### Longitudinal speed of sound and volume per atom of crystals of space group C2/m

Calculated longitudinal speed of sound and volume per atom of 16 crystals of space group C2/m (MACE-MPA-0+D3(BJ), MACE). Mean atomic masses follow from the formulas, not from the calculations.

| crystal | longitudinal speed of sound (km/s) | mean atomic mass (u) | volume per atom (Å³) |
|---|---|---|---|
| LuYO3 | 5.4 | 62 | 13.03 |
| ScZn2Al2InO8 | 7.4 | 34 | 11.07 |
| Ce3TiO8 | 6.4 | 50 | 12.34 |
| Ca2TiPtO6 | 6.8 | 42 | 11.29 |
| LaTaPb2O6 | 4.4 | 83 | 15.49 |
| Ce3HfO8 | 6.0 | 61 | 12.69 |
| Ce3ZrO8 | 6.5 | 53 | 12.80 |
| YAl2Cu3O6 | 6.7 | 36 | 11.59 |
| La2YCu3O6 | 5.4 | 54 | 17.15 |
| Sr4MgZnB4O12 | 6.3 | 31 | 11.57 |
| La2LuAlO6 | 5.9 | 58 | 12.55 |
| ScAl2Ag3O6 | 6.3 | 43 | 12.05 |
| YSc2In3N6 | 7.1 | 51 | 12.51 |
| LaLuO3 | 4.7 | 72 | 14.18 |
| Zn2Al2GaInO8 | 7.1 | 36 | 10.70 |
| Y6TaNbO14 | 7.0 | 47 | 13.34 |

As the mean atomic mass rises, the longitudinal speed of sound mostly falls. YSc2In3N6 is an exception: its mean atomic mass is higher than that of Sr4MgZnB4O12 (51 u against 31 u), yet its longitudinal speed of sound is higher (7.1 km/s against 6.3 km/s).